This brief covers 9 crystals of space group C2 that contain carbon. Their band gap, density and mean nearest-neighbour distance were calculated with PBE, run in CP2K. The mean atomic mass column follows directly from each formula and was not calculated.

```
crystal,band gap (eV),mean atomic mass (u),density (g/cm³),mean nearest-neighbour distance (Å)
Si3C2O10,5.735,17.9,1.938,1.4912
SnC3O8,2.415,23.6,3.941,1.4349
Si4C,0.649,24.9,2.634,2.0575
Si11C,0.420,26.7,2.427,2.1762
Ti2VCN2,0.000,31.1,5.433,2.0655
SiSn2CO8,2.389,33.8,3.976,1.6034
Sn2CO6,1.720,38.4,4.731,1.6604
Si6GeSn4C,0.000,60.7,4.323,2.3549
Hf2CN,0.000,95.7,13.310,2.2676
```

Splitting the table, the 4 crystals that contain oxygen give a mean band gap of 3.065 eV, and the rest give 0.214 eV. As a tendency, a larger band gap goes with a smaller mean nearest-neighbour distance. Si3C2O10 and SnC3O8 run against this: Si3C2O10 has the larger band gap (5.735 eV against 2.415 eV), yet its mean nearest-neighbour distance is larger, 1.4912 Å against 1.4349 Å. As a rule, band gaps from PBE come out smaller than measured.